Calculated formation energy, band gap and effective hole mass of crystals of space group Pm that contain sulfur

Calculated values of the formation energy, band gap and effective hole mass are reported here for 7 crystals of space group Pm that contain sulfur. All calculations used PBE+D3(BJ) as implemented in GPAW.

```
crystal      formation energy (eV/atom)  band gap (eV)  hole mass (mₑ)
W2Mo2Se3S5                        -0.85           0.77           0.789
Hf4SeS7                           -1.65           0.74           0.325
WMo3Se4S4                         -0.83           0.72           0.842
Mo4TeSe6S                         -0.67           0.58           1.072
Mo4TeSe4S3                        -0.75           0.52           0.948
In8Te2Se3S3                       -0.46           0.45           0.171
Bi2TeSeS                          -0.34           0.37           0.184
```

The largest band gap in the table belongs to W2Mo2Se3S5 (0.77 eV). The smallest belongs to Bi2TeSeS (0.37 eV). Crystals with a larger band gap tend to have a lower formation energy. W2Mo2Se3S5 and Hf4SeS7 run against this tendency. The band gap of W2Mo2Se3S5 is larger (0.77 eV against 0.74 eV), yet its formation energy is higher (-0.85 eV/atom against -1.65 eV/atom). Averaged over the 4 crystals that contain tellurium, the band gap is 0.48 eV. For the remaining crystals the mean is 0.74 eV.